**Minimum direct gaps of crystals that contain boron**

This table holds calculated minimum direct gaps for 9 crystals that contain boron. The method is WC, the program FLEUR. All structures had first been relaxed, using PBEsol. Mean atomic masses are taken from the formulas, not from the calculations.

```
crystal     structure  minimum direct gap (eV)  mean atomic mass (u)
LiBC         P6_3/mmc                     1.36                   9.9
BN        zinc blende                     8.83                  12.4
AlBN2           P-4m2                     2.97                  16.5
AlB2PN2         I-4m2                     1.13                  17.9
AlBP2             R3m                     1.44                  24.9
AlGa2BN4        P-42m                     2.87                  29.2
GaB2P3           Imm2                     0.65                  30.7
Ga2B3P5          Imm2                     0.62                  32.7
InBN2           P-4m2                     0.77                  38.4
```

In most cases, the crystals with the higher mean atomic mass have the smaller minimum direct gap. One exception is AlBN2. Its mean atomic mass is higher than that of LiBC, 16.5 u against 9.9 u, but its minimum direct gap is larger, 2.97 eV against 1.36 eV.